We take 15 crystals that contain oxygen and compare their mean nearest-neighbour distance and effective hole mass, calculated with HSE06 using the unnamed code.

\begin{tabular}{lrrr}
\hline
crystal & structure & mean nearest-neighbour distance (Å) & hole mass (mₑ) \\
\hline
ZnCd2O3 & Cmc2\_1 & 2.05 & 0.517 \\
BaHfAl2O6 & R32 & 1.99 & 1.000 \\
HfO2 & Pca2\_1 & 2.06 & 1.874 \\
Cu2O & Pn-3m & 1.85 & 0.529 \\
CaTiO3 & I4/mcm & 2.04 & 1.728 \\
TaAgO3 & cubic perovskite & 2.14 & 1.506 \\
BaTiAl2O6 & R32 & 1.90 & 1.010 \\
La2ScGaO6 & C2/m & 2.07 & 1.202 \\
LuScB2O6 & R-3 & 1.54 & 1.502 \\
BaZrAl2O6 & R32 & 1.99 & 0.990 \\
ThZrTiO6 & Cm & 1.99 & 1.508 \\
ScGaB2O6 & R-3 & 1.51 & 2.020 \\
Y3NbO7 & Cmcm & 2.08 & 1.843 \\
ZnO & P6\_3mc & 1.98 & 0.665 \\
ScInB2O6 & R-3 & 1.53 & 1.495 \\
\hline
\end{tabular}

The mean nearest-neighbour distance spans from ScGaB2O6, at 1.51 Å, to TaAgO3, at 2.14 Å. Knowing the mean nearest-neighbour distance here tells you little about the effective hole mass. Same mean nearest-neighbour distance roughly, 2.05 Å for ZnCd2O3 and 2.04 Å for CaTiO3, but a clear gap in effective hole mass, 0.517 mₑ against 1.728 mₑ.